We calculated the mean nearest-neighbour distance and surface energy of 9 films that contain cobalt using PET-OMat-S as implemented in UPET, and the results are collected in the following table.

\begin{tabular}{lrrrr}
\hline
crystal & crystal structure & film & mean nearest-neighbour distance (Å) & surface energy (J/m²) \\
\hline
CoNiB2(010) & Amm2 & 8.6 Å & 1.92 & 2.72 \\
Co4Ir(001) & C2/m & 16.1 Å & 2.47 & 2.70 \\
Co3IrRu2(10-10) & P-3m1 & 9.1 Å & 2.48 & 2.39 \\
FeCoNi(100) & Imm2 & 6.2 Å & 2.40 & 2.38 \\
CoRh(10-11) & R-3m & 6.7 Å & 2.49 & 2.13 \\
Al3CoNi2(100) & Cmmm & 4.0 Å & 2.47 & 1.72 \\
CoAuSi2(010) & Pmc2\_1 & 6.0 Å & 2.32 & 1.18 \\
CoRuSi2(110) & P4/mmm & 6.2 Å & 2.41 & 1.14 \\
CoAsP(100) & P2\_1 & 5.2 Å & 2.21 & 0.80 \\
\hline
\end{tabular}

Within this table, the mean nearest-neighbour distance and the surface energy show no clear relation to each other. The largest mean nearest-neighbour distance in the table is found for CoRh(10-11), at 2.49 Å, and the smallest for CoNiB2(010), at 1.92 Å.